**Volume per atom, band gap and density for a set of crystals of space group Cmmm that contain fluorine**

Using CP2K 2026.2 with optB88-vdW, we obtained the volume per atom, band gap and density of 6 crystals of space group Cmmm that contain fluorine, listed below. Unlike the other columns, the mean atomic mass follows from the composition.

```
crystal  volume per atom (Å³)  mean atomic mass (u)  band gap (eV)  density (g/cm³)
AuBiF4                   19.2                    80           0.34             6.93
AuSbF4                   18.6                    66           0.45             5.87
AuAsF4                   16.7                    58           0.58             5.75
TiBr2F2                  24.6                    49           0.42             3.32
NbSbF8                   14.4                    37           2.33             4.23
TiCl2F2                  22.8                    31           1.08             2.29
```

Crystals with a higher mean atomic mass tend to have a higher density as well. An exception appears for TiBr2F2 and NbSbF8, where TiBr2F2 has the higher mean atomic mass (49 u against 37 u) but a lower density (3.32 g/cm³ against 4.23 g/cm³). Although its atoms are heavier, TiBr2F2 is the less dense of the two because they take up more room, with a volume per atom of 24.6 Å³ against 14.4 Å³ for NbSbF8.